Crystals that contain tin and their elastic constant C13, bulk modulus and elastic constant C44

The table lists the elastic constant C13, bulk modulus and elastic constant C44 of 12 crystals that contain tin. All values were calculated with MACE-MPA-0 in MACE.

```
crystal	structure	C13 (GPa)	bulk modulus (GPa)	C44 (GPa)
Ba4CaSn5O15	P4/mmm	76.5	137	75.6
MoSiSn	P3_212	144.6	182	70.2
Zr5SnN8	R-3m	102.2	154	41.7
MgGeSn2O6	R3	82.6	126	41.6
Mg4SiSnO8	P3m1	54.2	96	36.8
YVNi2Sn2	R3m	67.0	92	34.9
Ni6Sn2P	P-62m	121.3	139	34.4
CuAg2Sn3	P6_3/mmc	37.6	53	20.7
InNiSn	I4/mmm	42.5	69	13.2
Ge5Sn4Pb	R3m	28.6	42	11.3
MgSnAsP	R3m	25.9	47	7.7
SnSiO4	R-3m	70.8	91	5.5
```

Of all crystals in the table, MoSiSn has the highest elastic constant C13, at 144.6 GPa. The lowest elastic constant C13 belongs to MgSnAsP, at 25.9 GPa. The bulk modulus and the elastic constant C13 tend to go together. A higher bulk modulus mostly comes with a higher elastic constant C13. Mg4SiSnO8 and SnSiO4 do not fit the tendency. Mg4SiSnO8 has a higher bulk modulus (96 GPa, against 91 GPa for SnSiO4). Its elastic constant C13 is lower all the same (54.2 GPa, against 70.8 GPa).